The table lists the Fermi velocity and density of states near the Fermi level of 12 crystals of three elements. All values were calculated with LAK in VASP. The relaxation of the structures was done beforehand, with PBEsol.

| crystal | structure | mean Fermi velocity (×10⁵ m/s) | DOS within 0.2 eV of the Fermi level (states/eV per atom) |
|---|---|---|---|
| Cu2PtRh | R3m | 3.617 | 1.00 |
| HgRu2Si | P4/mmm | 3.437 | 0.95 |
| Fe2CoNi | R-3m | 3.461 | 0.81 |
| HfCo2W | P4/mmm | 3.628 | 0.75 |
| Ca2HgSb | Heusler | 5.830 | 0.71 |
| FeCo2Ni | P-6m2 | 3.585 | 0.67 |
| AlCo2Ag | Heusler | 4.271 | 0.65 |
| TaSiGe2 | R3m | 3.018 | 0.60 |
| NiPtS2 | P-3m1 | 3.341 | 0.59 |
| NbMoN2 | P3m1 | 3.295 | 0.57 |
| ZrTaN2 | P-3m1 | 5.254 | 0.38 |
| AlAuTe2 | R3m | 3.788 | 0.18 |

The density of states near the Fermi level is highest for Cu2PtRh, at 1.00 states/eV per atom. It is lowest for AlAuTe2, at 0.18 states/eV per atom. We see no clear link between the density of states near the Fermi level and the Fermi velocity here.